**Table of mean nearest-neighbour distance and formation energy for crystals of space group P3m1**

The table lists the mean nearest-neighbour distance and formation energy of 8 crystals of space group P3m1, calculated with rev-vdW-DF2 in VASP.

```
crystal,mean nearest-neighbour distance (Å),formation energy (eV/atom)
Zn2SnTe2Se,2.84,-0.291
TaSi7Ge4C4,2.13,0.167
Zr2Si6Ge3C5,2.06,0.053
Al3In3Sb2N4,2.22,-0.589
SiPbCO,1.94,-0.473
CdSiAsBr,2.60,0.089
TaPbC2,2.06,0.857
Nb4Ge3Pb4C5,2.33,0.773
```

Sorting the table by formation energy leaves the mean nearest-neighbour distance without a clear pattern. Zn2SnTe2Se has the largest mean nearest-neighbour distance in the table (2.84 Å). The smallest belongs to SiPbCO (1.94 Å).